### Computed effective electron mass and band gap of crystals of three elements

Calculations with HSE06 in VASP gave the effective electron mass and band gap shown here. The table contains 10 crystals of three elements. The mean atomic mass was taken from the formula, not from the calculations.

| crystal | electron mass (mₑ) | band gap (eV) | mean atomic mass (u) |
|---|---|---|---|
| LiScO2 (R-3m) | 0.58 | 5.35 | 20.97 |
| Si3Ge3N8 (C2) | 0.39 | 4.69 | 29.59 |
| CaMg2S3 (P-3m1) | 0.45 | 3.86 | 30.81 |
| MgZnS2 (P3m1) | 0.22 | 3.65 | 38.45 |
| ZrSn3O8 (Immm) | 0.30 | 3.62 | 47.95 |
| Hf2CN4 (P-3m1) | 0.89 | 3.51 | 60.72 |
| TiIrAs (half-Heusler) | 0.32 | 1.71 | 105.00 |
| Ag2SiTe3 (Cmc2_1) | 0.15 | 1.31 | 104.44 |
| MgGeSb2 (I-42d) | 0.07 | 0.94 | 85.11 |
| Pb2TeSe (P4/mmm) | 0.15 | 0.56 | 155.24 |

Hf2CN4 has the largest effective electron mass, with 0.89 mₑ. MgGeSb2 has the smallest, with 0.07 mₑ. In most cases, the crystal with the larger effective electron mass also has the larger band gap. Some pairs break this pattern. Against the trend, the band gap of Hf2CN4 is smaller than that of Si3Ge3N8, at 3.51 eV against 4.69 eV. This holds although the effective electron mass of Hf2CN4 is larger, at 0.89 mₑ against 0.39 mₑ.